# Effective hole mass, density and formation energy for a set of crystals that contain hafnium

The table lists the effective hole mass, density and formation energy of 16 crystals that contain hafnium. All values were calculated with PBEsol in VASP 6.6.1.

```
crystal	structure	hole mass (mₑ)	density (g/cm³)	formation energy (eV/atom)
ZrHf2Si4SnO16	P-4m2	2.3	6.0	-3.0269
ZrHf2SiO8	Cmmm	2.2	7.5	-3.2990
Hf2SiPbO8	Imm2	1.8	8.6	-2.6185
ZrHf2Si3N8	P1	1.5	6.6	-1.2834
Zr2HfSnO8	I-42m	1.5	7.5	-3.0990
HfZn2SnO6	P2_1/c	1.4	7.8	-2.1391
Sr3HfSnO7	I4mm	1.3	6.5	-2.9023
BaSrHf2O6	Pmc2_1	1.2	8.1	-3.4860
Zr2HfGeO8	R-3m	1.0	7.5	-2.9268
ZrHfSnO6	P3m1	1.0	8.3	-2.8914
Hf2Ti3O10	C2/m	0.7	7.5	-3.1734
La2HfTiO7	Imma	0.7	7.0	-3.5511
HfTiO4	R-3m	0.6	8.2	-3.2444
HfSi4GeC6	P3m1	0.6	5.3	-0.0488
BaHfS3	P4mm	0.6	5.7	-1.8787
ZrHfPb2Se6	Cm	0.4	6.2	-0.7988
```

The table showed no evident trend linking the density to the effective hole mass. Averaged over the 5 crystals that contain silicon, the effective hole mass was 1.7 mₑ. For the remaining crystals the mean was 0.9 mₑ. The effective hole mass ranged from 0.4 mₑ for ZrHfPb2Se6 to 2.3 mₑ for ZrHf2Si4SnO16.